# Computed refractive index at 589 nm, extinction coefficient at 193 nm and median optical transition energy, crystals that contain oxygen

Scope: 8 crystals that contain oxygen. Quantities: refractive index at 589 nm, extinction coefficient at 193 nm and median optical transition energy. Method: mBJ, run in VASP. Structural relaxation was done separately, with r2SCAN, prior to these calculations.

```
crystal,refractive index at 589 nm,extinction coefficient at 193 nm,median optical transition energy (eV)
Ba3PdO4 (I4/mmm),2.3,0.7,7.41
Mg4ZnCdO6 (P-3m1),1.7,0.3,12.50
Mg4ZnHgO6 (P-3m1),2.0,0.4,10.24
SrBi2O6 (P-31m),2.0,0.7,7.96
ZrTiPb2O6 (P4/mmm),2.5,1.5,6.50
TaNbIn2O8 (P2),2.1,0.9,8.86
Y2TaNbO8 (P2),2.1,0.8,9.41
Ba2ZrTiO6 (P4/mmm),2.3,1.1,8.11
```

Most crystals with a higher median optical transition energy show a lower refractive index at 589 nm. Compare TaNbIn2O8 and SrBi2O6. The median optical transition energy is 8.86 eV for TaNbIn2O8 and 7.96 eV for SrBi2O6, and the refractive index at 589 nm is 2.1 for TaNbIn2O8 and 2.0 for SrBi2O6. The crystal with the higher median optical transition energy thus has the higher refractive index at 589 nm, against the tendency. The median optical transition energy is highest for Mg4ZnCdO6, at 12.50 eV, and lowest for ZrTiPb2O6, at 6.50 eV.

These calculations do not show whether all of these crystals can be made. Some exist only on paper.